Calculated defect formation energy, maximum shift of a host atom and outward shift of the neighbours, point defects in crystals that contain copper

Below are defect formation energy, maximum shift of a host atom and outward shift of the neighbours for 12 point defects in crystals that contain copper. All numbers come from our own SevenNet-l3i5 calculations in SevenNet.

| crystal | crystal structure | defect | defect formation energy (eV) | max. shift of a host atom (Å) | mean outward shift of neighbours (Å) |
|---|---|---|---|---|---|
| CaCu2O3 | Pmmn | Ca vacancy, cell of 23 atoms | 6.6 | 0.4 | 0.183 |
| TaCu3Se4 | P-43m | Se vacancy, cell of 31 atoms | 2.8 | 0.2 | 0.165 |
| ZnCu2O4 | I4_1/amd | Zn-on-Cu antisite, cell of 28 atoms | -1.0 | 0.1 | 0.116 |
| ThCu2H2 | P6/mmm | H vacancy, cell of 29 atoms | 0.4 | 0.0 | -0.014 |
| Al2Cu | I4/mcm | Al vacancy, cell of 23 atoms | 0.6 | 0.2 | -0.028 |
| Al5CuWMo | P4/mmm | Cu vacancy, cell of 31 atoms | 1.1 | 0.1 | -0.029 |
| Al7Cu | C2/m | Al vacancy (site 4 of 4), cell of 31 atoms | 0.3 | 0.1 | -0.034 |
| CaCuO2 | P4/mmm | O vacancy, cell of 31 atoms | 2.1 | 0.2 | -0.039 |
| TaCu | R-3m | Cu-on-Ta antisite, cell of 32 atoms | 0.0 | 0.1 | -0.040 |
| Mn6FeCu | Pm-3 | Cu vacancy, cell of 31 atoms | 0.4 | 0.0 | -0.040 |
| AlInCu2O4 | P-3m1 | Cu-on-In antisite, cell of 32 atoms | 2.2 | 0.1 | -0.083 |
| CsCuC2 | P4_2/mmc | C vacancy, cell of 31 atoms | 2.6 | 0.8 | -0.606 |

Comparing the outward shift of the neighbours with the maximum shift of a host atom across the table reveals no clear pattern. The outward shift of the neighbours spans from -0.606 Å for the C vacancy in CsCuC2 to 0.183 Å for the Ca vacancy in CaCu2O3.

All defects here are neutral. Their energies assume that atoms are exchanged with the pure elements.